## Comparison of phosphorus-doped crystals that contain sulfur by gap between filled and empty levels, distance to the site's neighbours, change in volume per atom and maximum atomic spin moment

All values below come from PBE calculations in VASP 6.6.1 and give the gap between filled and empty levels, distance to the site's neighbours, change in volume per atom and maximum atomic spin moment of 13 phosphorus-doped crystals that contain sulfur.

| crystal | crystal structure | defect | gap between filled and empty levels (eV) | mean distance to neighbours (Å) | change in volume (%) | max. spin moment of an atom (μB) |
|---|---|---|---|---|---|---|
| NaS | P6_3/mmc | P-doped, cell of 32 atoms | 0.00 | 2.15 | 0.7 | 0.250 |
| Ca2ZrHfS6 | R3 | P-doped, cell of 30 atoms | 0.32 | 2.84 | 0.6 | 0.295 |
| In2S3 | R-3c | P-doped, cell of 30 atoms | 0.00 | 2.67 | 0.6 | 0.234 |
| Co3Sn2S2 | R-3m | P-doped, cell of 28 atoms | 0.00 | 2.17 | -0.4 | 0.295 |
| S | P3_221 | P-doped, cell of 27 atoms | 0.84 | 2.12 | 2.6 | 0.306 |
| In2CdS4 | spinel | P-doped, cell of 28 atoms | 0.00 | 2.62 | 0.4 | 0.231 |
| SnS2 | Fd-3m | P-doped, cell of 24 atoms | 0.20 | 2.61 | 1.2 | 0.285 |
| Sr4Se3S | R-3m | P-doped, cell of 32 atoms | 0.14 | 3.11 | 0.6 | 0.293 |
| HfSnS4 | Imma | P-doped, cell of 24 atoms | 0.27 | 2.65 | 1.8 | 0.308 |
| Li8S3O | Pm-3m | P-doped, cell of 48 atoms | 0.00 | 2.51 | 4.2 | 0.275 |
| Li4SeS | R-3m | P-doped, cell of 24 atoms | 0.00 | 2.55 | 1.3 | 0.280 |
| CsLaS2 | R-3m | P-doped, cell of 28 atoms | 0.16 | 3.00 | 0.6 | 0.294 |
| CaS | R-3m | P-doped, +1.2% biaxial strain in the (111) plane, cell of 32 atoms | 0.17 | 2.91 | -0.2 | 0.291 |

A larger maximum atomic spin moment mostly goes with a larger gap between filled and empty levels. Compare P-doped Co3Sn2S2 with P-doped SnS2: the maximum atomic spin moment of P-doped Co3Sn2S2 is larger at 0.295 μB (against 0.285 μB), but its gap between filled and empty levels of 0.00 eV is smaller than the 0.20 eV of P-doped SnS2. The maximum atomic spin moment hardly separates P-doped S (0.306 μB) from P-doped HfSnS4 (0.308 μB), yet the gap between filled and empty levels does: 0.84 eV for the first, 0.27 eV for the second.